We used SIESTA 5.4.2 with LDA to calculate the effective hole mass and band gap of 8 crystals of space group C2/m. The table shows the values. We took the structures from earlier relaxations with PBE. The mean atomic mass needs no calculation. It follows from the formula.

| crystal | hole mass (mₑ) | mean atomic mass (u) | band gap (eV) |
|---|---|---|---|
| MnPbS2 | 0.312 | 81.6 | 0.41 |
| CsRbSc2Se4 | 0.377 | 78.0 | 1.30 |
| Sc3InN4 | 0.554 | 38.2 | 0.88 |
| MgZn2SnO4 | 0.865 | 42.2 | 1.18 |
| CsLiAu2S2 | 1.005 | 99.7 | 2.19 |
| Si6GeSnO16 | 1.297 | 25.7 | 2.91 |
| CsLi2AuS2 | 1.529 | 68.0 | 2.44 |
| Li2TaNbO6 | 1.596 | 38.4 | 3.59 |

The band gap tends to be larger in crystals whose effective hole mass is larger. Compare Sc3InN4 and CsRbSc2Se4. The effective hole mass is 0.554 mₑ for Sc3InN4 and 0.377 mₑ for CsRbSc2Se4. The band gap of Sc3InN4, 0.88 eV, is nevertheless smaller than that of CsRbSc2Se4, 1.30 eV. The 3 crystals that contain lithium have a mean effective hole mass of 1.377 mₑ. The others have a mean of 0.681 mₑ.